### Minimum direct gaps of crystals of space group P4/nmm, calculated values

Here are the calculated minimum direct gaps for 7 crystals of space group P4/nmm, obtained with LDA in GPAW 26.7.0. Before these calculations, the structures were relaxed with r2SCAN, a different method. For completeness: the mean atomic mass is derived from the formula alone.

| crystal | mean atomic mass (u) | minimum direct gap (eV) |
|---|---|---|
| Pb2SeS | 131 | 0.2 |
| TlAgTe | 147 | 0.8 |
| BaCdAsF | 86 | 0.8 |
| SrAgSCl | 66 | 1.0 |
| SrAgSF | 62 | 1.0 |
| SrAgSBr | 77 | 1.2 |
| YOF | 41 | 5.1 |

YOF has the largest minimum direct gap in the table (5.1 eV). The smallest minimum direct gap belongs to Pb2SeS (0.2 eV). As a tendency, a higher mean atomic mass goes with a smaller minimum direct gap. An exception is SrAgSBr: its mean atomic mass is higher than that of SrAgSF (77 u against 62 u), yet its minimum direct gap is larger (1.2 eV against 1.0 eV). Of the crystals, 3 contain fluorine. Their mean minimum direct gap is 2.3 eV, that of the others 0.8 eV.